Properties of crystals that contain molybdenum: net spin moment per atom, mean nearest-neighbour distance and degree of spin polarisation near the Fermi level

This table collects calculated net spin moment per atom, mean nearest-neighbour distance and degree of spin polarisation near the Fermi level for 6 crystals that contain molybdenum. All values come from PBE calculations carried out in the unnamed plane-wave code.

\begin{tabular}{lrrrr}
\hline
crystal & structure & net moment per atom (μB) & mean nearest-neighbour distance (Å) & degree of spin polarisation (\%) \\
\hline
MoO2 & rutile & 0.7 & 2.0125 & 67 \\
NiMoSi & half-Heusler & 0.5 & 2.4267 & 25 \\
FeMoAs2 & Pmn2\_1 & 0.5 & 2.4654 & 56 \\
Co3Mo & P6\_3/mmc & 0.2 & 2.4974 & 9 \\
CoMo & CsCl type & 1.1 & 2.6005 & 12 \\
TaCo3Ir3Mo & Pm & 0.1 & 2.6010 & 13 \\
\hline
\end{tabular}

In this table the largest mean nearest-neighbour distance belongs to TaCo3Ir3Mo (2.6010 Å) and the smallest to MoO2 (2.0125 Å). A higher degree of spin polarisation near the Fermi level generally goes with a smaller mean nearest-neighbour distance in this table, with some exceptions. One exception is TaCo3Ir3Mo: its degree of spin polarisation near the Fermi level of 13 % is higher than the 9 % of Co3Mo, but its mean nearest-neighbour distance, 2.6010 Å, is larger than that of Co3Mo, 2.4974 Å.